**Calculated layer spacing and energy above the bulk of sheets that contain tellurium**

All values of layer spacing and energy above the bulk in the table refer to 13 sheets that contain tellurium and were computed with VASP 6.6.1 at the PBE+D3(BJ) level.

```
crystal           form  layer spacing (Å)  energy above the bulk (J/m²)
Sb2Te2O       2 layers              5.717                          0.59
Sb2As2Te3Se3  2 layers              5.907                          0.61
Hf3Te2SeS3    2 layers              6.210                          0.43
ZrHf2TeSe5    2 layers              6.226                          0.45
TiTe2         2 layers              6.464                          0.67
ZrTiTe4       3 layers              6.501                          0.64
WMoTe2Se2     3 layers              6.537                          0.61
HfTe2         4 layers              6.606                          0.55
WMoTe3S       3 layers              6.766                          0.61
GaTlTeS       2 layers              8.229                          0.33
Pt2TeSeS2     2 layers              9.652                          0.77
Bi3SbTe3S3    2 layers              9.757                          0.41
InSbTe3       3 layers              9.815                          0.49
```

The highest energy above the bulk in the table is found for Pt2TeSeS2, at 0.77 J/m², and the lowest for GaTlTeS, at 0.33 J/m². The energy above the bulk does not follow the layer spacing in any evident way across this set.